# Table of density and mean nearest-neighbour distance for crystals of space group R3m

Calculations with LDA in SIESTA gave the density and mean nearest-neighbour distance of the 18 crystals of space group R3m listed here. The mean atomic mass was not a calculated result. It followed directly from the chemical formula.

<table>
<tr><th>crystal</th><th>density (g/cm³)</th><th>mean nearest-neighbour distance (Å)</th><th>mean atomic mass (u)</th></tr>
<tr><td>AlGa4As3N2</td><td>5.31</td><td>2.1634</td><td>56</td></tr>
<tr><td>Si3Sn</td><td>3.63</td><td>2.4077</td><td>51</td></tr>
<tr><td>AlIn4Sb5</td><td>5.52</td><td>2.7562</td><td>110</td></tr>
<tr><td>ZrVC</td><td>6.42</td><td>2.1034</td><td>51</td></tr>
<tr><td>SiPbAs2</td><td>5.70</td><td>2.4550</td><td>96</td></tr>
<tr><td>ZnSnO3</td><td>6.63</td><td>2.0292</td><td>46</td></tr>
<tr><td>ZrSi3Ge2C2</td><td>4.85</td><td>2.1442</td><td>43</td></tr>
<tr><td>InSbTe3</td><td>6.76</td><td>2.9796</td><td>124</td></tr>
<tr><td>MgSnAsP</td><td>3.97</td><td>2.5138</td><td>62</td></tr>
<tr><td>AlSbP2</td><td>3.52</td><td>2.4160</td><td>53</td></tr>
<tr><td>CdSnAsP</td><td>5.34</td><td>2.5243</td><td>84</td></tr>
<tr><td>Mg2PBr</td><td>2.51</td><td>2.4896</td><td>40</td></tr>
<tr><td>Si6Ge</td><td>2.83</td><td>2.3498</td><td>34</td></tr>
<tr><td>Ga3AlAs4</td><td>4.96</td><td>2.4401</td><td>67</td></tr>
<tr><td>Mg8Se5S3</td><td>2.90</td><td>2.4955</td><td>43</td></tr>
<tr><td>Hg2SnPb2S5</td><td>7.99</td><td>2.7996</td><td>109</td></tr>
<tr><td>BiSb3Te5S</td><td>6.85</td><td>2.9851</td><td>124</td></tr>
<tr><td>ZnSnAs2</td><td>5.58</td><td>2.4917</td><td>83</td></tr>
</table>

The largest mean nearest-neighbour distance was calculated for BiSb3Te5S, at 2.9851 Å, and the smallest mean nearest-neighbour distance for ZnSnO3, at 2.0292 Å. A higher mean atomic mass mostly went together with a larger mean nearest-neighbour distance. Compared with Mg2PBr, AlGa4As3N2 had a higher mean atomic mass, 56 u against 40 u, but a smaller mean nearest-neighbour distance, 2.1634 Å against 2.4896 Å, contrary to the tendency.

Calculations of this kind did not show whether all of these crystals can be made, and some of them exist only on paper.